Platinum vacancies: maximum atomic spin moment, outward shift of the neighbours, maximum shift of a host atom and density of states near the Fermi level

The table below lists the maximum atomic spin moment, outward shift of the neighbours, maximum shift of a host atom and density of states near the Fermi level of 7 platinum vacancies, all calculated with PBEsol in Quantum ESPRESSO.

```
crystal  crystal structure                        defect  max. spin moment of an atom (μB)  mean outward shift of neighbours (Å)  max. shift of a host atom (Å)  DOS within 0.4 eV of the Fermi level (states/eV per atom)
MnPtSb        half-Heusler  Pt vacancy, cell of 23 atoms                               3.8                                 -0.12                            0.1                                                       0.34
Ti2VPt             Heusler  Pt vacancy, cell of 31 atoms                               1.5                                 -0.15                            0.1                                                       1.03
Fe3Pt           Cu3Au type  Pt vacancy, cell of 31 atoms                               2.7                                 -0.06                            0.1                                                       1.12
CoPt                P4/mmm  Pt vacancy, cell of 31 atoms                               2.0                                 -0.06                            0.1                                                       1.19
Fe2PdPt             I4/mmm  Pt vacancy, cell of 31 atoms                               3.0                                 -0.04                            0.1                                                       0.78
NiPt                P4/mmm  Pt vacancy, cell of 31 atoms                               0.8                                 -0.06                            0.1                                                       1.44
FePt3           Cu3Au type  Pt vacancy, cell of 31 atoms                               3.3                                 -0.06                            0.1                                                       0.98
```

The largest maximum atomic spin moment belongs to the Pt vacancy in MnPtSb (3.8 μB) and the smallest to the Pt vacancy in NiPt (0.8 μB). Crystals with a larger maximum atomic spin moment mostly have a lower density of states near the Fermi level.

Compare the Pt vacancy in Fe3Pt with the Pt vacancy in Ti2VPt. The maximum atomic spin moment is larger for the Pt vacancy in Fe3Pt, 2.7 μB against 1.5 μB, and still the density of states near the Fermi level of the Pt vacancy in Fe3Pt is higher: 1.12 states/eV per atom against 1.03 states/eV per atom. The mean maximum atomic spin moment reaches 3.0 μB in the 3 crystals that contain iron and 2.0 μB in the remaining crystals.